The table below lists the formation energy, density and volume per atom of 12 crystals of space group Fdd2, all calculated with PET-OMat-S in UPET.

```
crystal	formation energy (eV/atom)	density (g/cm³)	volume per atom (Å³)
Sr3P4	-0.97	3.48	26.4
Sr3As4	-0.94	4.55	29.3
Ca2Pd2Ge	-0.79	5.53	22.0
Ca2AlPd2	-0.76	4.75	22.4
Eu2AlPd2	-0.76	7.75	23.3
TiSiGe	-0.46	5.42	15.2
Hf2Al3	-0.43	7.98	18.2
TiGaSb	-0.33	7.03	18.8
GeSe2	-0.27	3.74	34.1
MoSiGe	-0.20	7.49	14.5
CoCuSb4	-0.04	7.63	22.1
WSiGe	0.02	10.83	14.5
```

At one end of the range is WSiGe, whose density is highest in the table at 10.83 g/cm³, and at the other end is Sr3P4, whose density is lowest, at 3.48 g/cm³. The volume per atom runs against the density here. In most pairs of crystals, the one with the higher density has the smaller volume per atom.

Look at Eu2AlPd2 and TiSiGe to see that the rule is not strict: Eu2AlPd2 has a higher density (7.75 g/cm³ against 5.42 g/cm³), but a larger volume per atom (23.3 Å³ against 15.2 Å³). Eu2AlPd2 has the larger volume per atom, yet it is denser than TiSiGe. The reason lies in the mass: the atoms of Eu2AlPd2 weigh 108.7 u on average, those of TiSiGe only 49.5 u. Since density is mean atomic mass over volume per atom, this difference in mass decides the comparison. Another exception is found with Hf2Al3 and MoSiGe. Hf2Al3 has the higher density of the two (7.98 g/cm³ against 7.49 g/cm³), yet its volume per atom is larger than that of MoSiGe (18.2 Å³ against 14.5 Å³). At first sight it may seem odd that Hf2Al3 is denser than MoSiGe even though it has the larger volume per atom. The explanation is that its atoms are heavier on average, 87.6 u against 65.6 u, and density is the mean atomic mass divided by the volume per atom. Averaged over the 3 crystals that contain silicon, the density is 7.91 g/cm³. For the remaining crystals the average is 5.83 g/cm³.